Here you find 14 sheets that contain zinc with their band gap and energy above the bulk, all calculated with PBE+D3(BJ) using Quantum ESPRESSO.

| crystal | form | band gap (eV) | energy above the bulk (J/m²) |
|---|---|---|---|
| ZnSiCS | 5 layers | 0.00 | 0.509 |
| ZnCl2 | 5 layers | 3.89 | 0.201 |
| ZnSnBr6 | 2 layers | 1.88 | 0.207 |
| ZnSiS3 | 3 layers | 0.00 | 0.460 |
| Zn2NCl | single layer | 0.50 | 0.345 |
| Mg2ZnCl6 | 2 layers | 4.74 | 0.207 |
| ZnPbTe2 | single layer | 1.40 | 0.331 |
| Zn2PI | 3 layers | 0.97 | 0.349 |
| ZnSnSe2 | single layer | 1.32 | 0.364 |
| ZnSiGe2Te2 | single layer | 0.00 | 0.618 |
| Zn2PBr | 4 layers | 0.00 | 0.331 |
| ZnCd3Cl8 | single layer | 3.97 | 0.191 |
| ZnPbSe2 | 4 layers | 0.62 | 0.354 |
| ZnAl2S4 | single layer | 0.00 | 0.766 |

As a rule, where the energy above the bulk is higher, the band gap is smaller. Not every pair fits. The band gap of ZnSnSe2 is larger than that of Zn2PBr (1.32 eV against 0.00 eV), although the energy above the bulk of ZnSnSe2 is higher (0.364 J/m² against 0.331 J/m²). A mean band gap of 3.28 eV holds for the 4 crystals that contain chlorine, and one of 0.62 eV for all others.